Here are 9 point defects in crystals that contain sulfur, and for each one we've got the maximum atomic spin moment and gap between filled and empty levels, computed with PBE0@PBE using GPAW 26.7.0. For the structures, we started from ones relaxed with PBE.

```
crystal    crystal structure                                     defect  max. spin moment of an atom (μB)  gap between filled and empty levels (eV)
Mo3Se2S4                   –          Cl-doped, sheet, cell of 27 atoms                             0.568                                      1.52
Li2S            antifluorite                 Cd-doped, cell of 48 atoms                             0.160                                      1.47
Ca2ZrHfS6                 R3                 As-doped, cell of 30 atoms                             0.250                                      1.70
Rb2PtS2                 Immm                                   14.3% Au                             0.264                                      1.68
BaSeS                     Cc                 As-doped, cell of 24 atoms                             0.200                                      1.66
S                     P3_121                 Sb-doped, cell of 27 atoms                             0.291                                      2.33
BaPbS2O8              Pmc2_1  S vacancy (site 2 of 2), cell of 23 atoms                             0.599                                      2.28
Na5AuSO2              P4/mmm                 Pb-doped, cell of 36 atoms                             0.112                                      1.74
W2MoSe3S3                  –                             11.1% I, sheet                             0.576                                      1.65
```

The S vacancy in BaPbS2O8 has the largest maximum atomic spin moment here, 0.599 μB. At the other end is Pb-doped Na5AuSO2, with 0.112 μB. If you try to line up gap between filled and empty levels against maximum atomic spin moment here, no pattern really shows up. Averaged over the 3 crystals that contain selenium, maximum atomic spin moment comes to 0.448 μB. For all the others it's 0.279 μB.